Results for Fermi velocity and density of states near the Fermi level of elemental crystals

For 10 elemental crystals, the Fermi velocity and density of states near the Fermi level were calculated with WC in GPAW, and the results are collected in the following table. All calculations were performed on structures that had been relaxed with r2SCAN beforehand.

| crystal | structure | mean Fermi velocity (×10⁵ m/s) | DOS within 0.2 eV of the Fermi level (states/eV per atom) |
|---|---|---|---|
| Ag | fcc | 14.0 | 0.270 |
| Cu | hcp | 9.6 | 0.325 |
| Mg | fcc | 10.9 | 0.468 |
| Mo | bcc | 7.9 | 0.629 |
| Cr | bcc | 5.3 | 0.701 |
| Pt | bcc | 6.7 | 0.989 |
| Ti | hcp | 2.5 | 1.178 |
| Pt | fcc | 4.2 | 1.818 |
| Pt | hcp | 3.8 | 1.855 |
| La | fcc | 3.9 | 1.929 |

In general, a higher density of states near the Fermi level is accompanied by a lower Fermi velocity, although the relation is not strict. An exception is provided by La and Ti. The density of states near the Fermi level is higher for La, at 1.929 states/eV per atom compared with 1.178 states/eV per atom, yet the Fermi velocity of La is higher, at 3.9 ×10⁵ m/s compared with 2.5 ×10⁵ m/s.